# Calculation results for crystals that contain nitrogen, effective hole masses

Calculations with LAK in VASP 6.6.1 gave the effective hole masses of 16 crystals that contain nitrogen. These values are collected in the table. Before these calculations, the structures had been relaxed with r2SCAN. Unlike the other columns, the mean atomic mass is fixed by the formula. It was not calculated.

| crystal | structure | hole mass (mₑ) | mean atomic mass (u) |
|---|---|---|---|
| CsAuC2N2 | R-3 | 1.728 | 64 |
| Y5GaN6 | Amm2 | 0.428 | 50 |
| AlIn2AsN4 | I-4 | 1.479 | 48 |
| ScInN2 | P4/nmm | 0.528 | 47 |
| SnH5CI3N2 | Amm2 | 0.129 | 45 |
| InAlN2 | Cm | 1.476 | 42 |
| Ga2InBN4 | P3m1 | 0.552 | 40 |
| YSc4InN6 | C2/m | 0.507 | 39 |
| Y3Sc4N7 | C2/m | 0.380 | 39 |
| Y3Sc4N7 | Cm | 0.382 | 39 |
| ScAlInN3 | P3m1 | 0.627 | 38 |
| Y2Al3B3N8 | Pm | 1.518 | 25 |
| ScAlN2 | P3m1 | 3.024 | 25 |
| Al2PN | R3m | 0.393 | 25 |
| Si5GeN8 | Cc | 1.472 | 23 |
| ScB4N5 | R3m | 0.701 | 16 |

- In effective hole mass, ScAlN2 leads the table with 3.024 mₑ. SnH5CI3N2 comes last with 0.129 mₑ.
- The mean atomic mass and the effective hole mass are not clearly related here.
- 6 crystals in the table contain aluminium. Their mean effective hole mass is 1.419 mₑ. The others average 0.681 mₑ.

Calculations of this kind do not show whether all these crystals can be made. Some exist only on paper.